This table collects the calculated formation energy and volume per atom of 9 crystals that contain arsenic. All values come from PBE calculations carried out in VASP 6.6.1.

| crystal | structure | formation energy (eV/atom) | volume per atom (Å³) |
|---|---|---|---|
| In4SbAs3 | Amm2 | −0.193 | 31.3 |
| Ag2As2Te3S3 | Cm | 0.029 | 31.0 |
| Al6Sb3As2P | Cm | −0.295 | 26.3 |
| Ga2In3As3P2 | R3m | −0.253 | 26.0 |
| GaSbAsP | Pm | 0.008 | 25.8 |
| GaIn4SbAs4 | I4mm | 0.006 | 24.7 |
| TaAsP | P2/m | −0.553 | 17.2 |
| Nd2Fe12As4P3 | P-6 | −0.466 | 13.3 |
| Al3Ga3AsN5 | Cm | −0.622 | 12.8 |

At 31.3 Å³, the volume per atom of In4SbAs3 is the largest in the table. The volume per atom of Al3Ga3AsN5, at 12.8 Å³, is the smallest. Where the volume per atom is larger, the formation energy is generally higher too. Compare Al6Sb3As2P with GaIn4SbAs4: the volume per atom is 26.3 Å³ for Al6Sb3As2P and 24.7 Å³ for GaIn4SbAs4, so larger for Al6Sb3As2P, whereas the formation energy of Al6Sb3As2P, −0.295 eV/atom, is lower than that of GaIn4SbAs4, 0.006 eV/atom. The 4 crystals that contain antimony have a mean volume per atom of 27.0 Å³, against 20.1 Å³ for the rest. Al6Sb3As2P and GaSbAsP have nearly the same volume per atom (26.3 Å³ and 25.8 Å³) but clearly different formation energies (−0.295 eV/atom and 0.008 eV/atom).